## Calculated basal-plane Drude plasma energy, transverse speed of sound and basal-plane product of resistivity and mean free path of crystals that contain iridium

The following table gives basal-plane Drude plasma energy, transverse speed of sound and basal-plane product of resistivity and mean free path for each of 19 crystals that contain iridium, as calculated at the PBEsol level in VASP 6.6.1.

```
crystal	structure	basal-plane Drude plasma energy (eV)	transverse speed of sound (km/s)	basal-plane product of resistivity and mean free path (×10⁻¹⁶ Ω m²)
TiAlIr	I4mm	3.0	2.83	15.3
TiAl2Ir	I-4m2	3.1	2.92	25.1
AlIrMo2	P4/mmm	4.3	3.08	13.1
Al2RhIr	P4/mmm	4.6	3.10	16.6
Al3NiIrRu	P3m1	4.6	3.08	13.0
Al3NiPtIr	P4mm	5.4	2.62	11.7
CuAgIrRu	P4mm	5.5	2.75	8.2
IrRuSiGe	P4mm	6.1	2.25	10.4
NbAl2Ir	P4/mmm	6.1	2.84	9.1
NbCu2Ir	P4/mmm	6.2	2.03	5.7
CuPtIrRu	P4mm	6.3	2.95	6.8
Co2NiIr	P4/mmm	6.4	3.11	4.7
Ir3Si2	P-3m1	6.6	2.76	12.0
TiIr2W	P4/mmm	6.7	2.69	6.9
CuIr3	P-6m2	7.3	2.63	5.3
AgIr2W	P4/mmm	7.7	2.43	5.4
CuIr2W	P4/mmm	7.8	2.71	5.2
NbIr	P4/mmm	8.0	2.79	5.6
RhIr	P4/mmm	10.0	3.43	3.6
```

The basal-plane Drude plasma energy does not follow the transverse speed of sound in any evident way for this set of crystals. TiAl2Ir and CuPtIrRu have nearly the same transverse speed of sound (2.92 km/s and 2.95 km/s), but their basal-plane Drude plasma energy differs clearly: 3.1 eV against 6.3 eV. The transverse speed of sound ranges from 2.03 km/s for NbCu2Ir to 3.43 km/s for RhIr.